Table of layer spacing and minimum direct gap for sheets that contain oxygen

This table collects calculated layer spacing and minimum direct gap for 16 sheets that contain oxygen, obtained with rev-vdW-DF2 in VASP 6.6.1.

```
crystal        form  layer spacing (Å)  minimum direct gap (eV)
GeO        2 layers              4.440                     1.57
CdSn5O6    2 layers              4.810                     0.73
NbSn2BiO6  2 layers              6.659                     2.44
Tl2O       2 layers              6.427                     0.90
SnPb2O3    2 layers              5.093                     1.79
ZrSO       2 layers              5.234                     0.43
B2O3       4 layers              3.038                     5.18
Mg2H2O3    2 layers              7.377                     2.48
SbAsO4     2 layers              5.422                     3.20
MgSn2O3    2 layers              4.939                     0.83
LiHO       2 layers              4.330                     3.63
V2PbO6     2 layers              8.943                     1.93
Pb3SO6     2 layers              7.925                     2.87
CdH2O2     4 layers              4.617                     1.80
MgH2O2     2 layers              4.669                     3.08
Sb2S2O     2 layers              5.330                     1.53
```

- The largest layer spacing in the table belongs to V2PbO6 (8.943 Å), the smallest to B2O3 (3.038 Å).
- No clear tendency links the layer spacing of these crystals to their minimum direct gap.
- For the 3 crystals that contain lead, the mean layer spacing comes to 7.320 Å. The remaining crystals average 5.176 Å.